We consider 9 films with (110) faces. Their minimum direct gap, surface energy and ionisation energy were calculated with CP2K at the LDA level and are listed below.

```
crystal	crystal structure	film	minimum direct gap (eV)	surface energy (J/m²)	ionisation energy (eV)
CsKO(110)	half-Heusler	9.3 Å	1.1	0.2	2.413
LaSO(110)	Cmce	5.4 Å	1.9	1.2	3.980
CdGeAs2(110)	I-42d	16.8 Å	0.6	0.7	4.997
GaP(110)	zinc blende	7.7 Å	1.7	1.0	5.457
CdSe(110)	zinc blende	4.3 Å	1.9	0.4	5.814
ZrO2(110)	I4_1/amd	5.7 Å	3.9	1.7	6.986
TiO2(110)	I4_1/amd	5.3 Å	2.8	1.3	7.487
YPO4(110)	I4_1/amd	9.7 Å	4.8	1.2	7.696
ScAsO4(110)	I4_1/amd	4.8 Å	3.3	1.1	8.045
```

In general, a higher ionisation energy goes together with a larger minimum direct gap. Not every pair follows this pattern. For GaP(110) the ionisation energy is 5.457 eV and for LaSO(110) it is 3.980 eV, so GaP(110) has the higher ionisation energy, yet the minimum direct gap of GaP(110), 1.7 eV, is smaller than the 1.9 eV of LaSO(110).